For 9 crystals of space group R-3m, the table gives the elastic constant C11, elastic constant C33 and volume per atom as we calculate them with EAM, using LAMMPS.

| crystal | C11 (GPa) | C33 (GPa) | volume per atom (Å³) |
|---|---|---|---|
| Zr2FeAu3 | 251 | 202 | 18.098 |
| Ta3Mo2 | 339 | 349 | 17.014 |
| CoAg3 | 194 | 195 | 15.671 |
| Ta7Cu6 | 209 | 202 | 14.926 |
| FeCo2Pd4 | 290 | 303 | 13.467 |
| FeCo2Pt4 | 352 | 337 | 13.178 |
| Ni2PdPt | 270 | 283 | 12.886 |
| Co2Ni2Ag | 228 | 256 | 12.405 |
| FeCo2Ni4 | 294 | 315 | 11.062 |

The elastic constant C11 ranges from 194 GPa for CoAg3 to 352 GPa for FeCo2Pt4. In most cases, a higher elastic constant C11 goes with a higher elastic constant C33. Zr2FeAu3 and Co2Ni2Ag go against this tendency: Zr2FeAu3 has the higher elastic constant C11 (251 GPa against 228 GPa), yet its elastic constant C33 is lower, 202 GPa against 256 GPa.